For 11 crystals of space group R-3m, the band gaps were calculated with mBJ in VASP. The values are given below. Relaxation of the structures had been done with r2SCAN in advance. Mean atomic masses are taken from the formulas, not from the calculations.

```
crystal,band gap (eV),mean atomic mass (u)
LaTlSe2,1.99,125
TlBiS2,1.08,119
GaAuS2,1.81,83
Na4HgSb2,1.56,77
ScAuS2,1.98,77
Cs2LiLuCl6,6.80,66
Ba2HgB2O6,3.33,54
Sr2HgB2O6,3.25,45
Sr3As2O8,6.21,42
Ca2HgB2O6,3.20,36
Si5GeN8,3.81,23
```

A tendency is seen for the band gap to be smaller in crystals whose mean atomic mass is higher. An exception is Cs2LiLuCl6: its mean atomic mass is higher than that of Ca2HgB2O6 (66 u against 36 u), yet its band gap is larger (6.80 eV against 3.20 eV). LaTlSe2 and Na4HgSb2 likewise depart from the tendency. The mean atomic mass of LaTlSe2 is higher (125 u against 77 u), but its band gap, at 1.99 eV, is larger than the 1.56 eV of Na4HgSb2. The band gap of Cs2LiLuCl6, 6.80 eV, is the largest band gap in the table. At the other end stands TlBiS2 with 1.08 eV.